Computed change in volume per atom and substitution energy across point defects in crystals that contain selenium

This table collects calculated change in volume per atom and substitution energy for 18 point defects in crystals that contain selenium, obtained with SevenNet-0+D3(BJ) in SevenNet.

\begin{tabular}{lrrrr}
\hline
crystal & crystal structure & defect & change in volume (\%) & substitution energy (eV) \\
\hline
Ga4TeSe3 & P3m1 & Zn-doped, cell of 32 atoms & -0.017 & 0.6 \\
Bi3SbTe3Se3 & Cm & Ti-doped, cell of 30 atoms & -1.804 & -1.6 \\
Ga2SeS & P3m1 & As-doped, cell of 32 atoms & 0.112 & 1.2 \\
MnBi2Te2Se2 & Cm & As-doped, cell of 28 atoms & -0.474 & 0.9 \\
Cu2ZnSnSe4 & I-42m & As-doped, cell of 40 atoms & 2.165 & 1.4 \\
MgCd5TeSe5 & Cm & Sb-doped, cell of 36 atoms & 0.908 & 1.3 \\
W3MoSe3S5 & P3m1 & As-doped, cell of 36 atoms & 0.359 & 0.9 \\
ZrHf2Se4S2 & Cm & As-doped, cell of 27 atoms & 0.601 & 1.7 \\
ZrSe2 & CdI2 type & Sb-doped, +0.75\% biaxial strain in the (0001) plane, cell of 27 atoms & 2.170 & 1.9 \\
Bi3Sb3Te5Se4 & Cm & S-doped, cell of 30 atoms & -0.506 & 0.0 \\
HfSn3SeS7 & R3m & Sb-doped, cell of 48 atoms & 0.047 & 0.8 \\
In4TeSe2S & P3m1 & Al-doped, cell of 32 atoms & -1.251 & -0.3 \\
SbSeI & P2\_1/c & Br-doped, cell of 36 atoms & -0.636 & -0.2 \\
Sb2TeSe2 & R3m & As-doped, cell of 35 atoms & -0.578 & 0.7 \\
ZnCd3Se4 & P-43m & Hg-doped, cell of 32 atoms & 1.665 & 1.0 \\
ZnCd5Se6 & R3 & Al-doped, cell of 24 atoms & -1.825 & -0.6 \\
Ga2TeSe & P3m1 & Br-doped, cell of 48 atoms & 0.218 & -0.3 \\
Sn2SeS3 & P3m1 & Ga-doped, cell of 36 atoms & -1.057 & 0.3 \\
\hline
\end{tabular}

The substitution energy ranges from −1.6 eV for Ti-doped Bi3SbTe3Se3 to 1.9 eV for Sb-doped ZrSe2. Crystals with a higher substitution energy mostly have a larger change in volume per atom as well, though not without exception. Against this tendency, As-doped Sb2TeSe2 combines a higher substitution energy than Br-doped Ga2TeSe (0.7 eV against −0.3 eV) with a change in volume per atom that is smaller (−0.578 % against 0.218 %). A mean substitution energy of −0.3 eV holds for the 4 crystals that contain antimony, and a mean of 0.8 eV for all others. The energies listed are for neutral defects, where atoms are exchanged with the pure elements.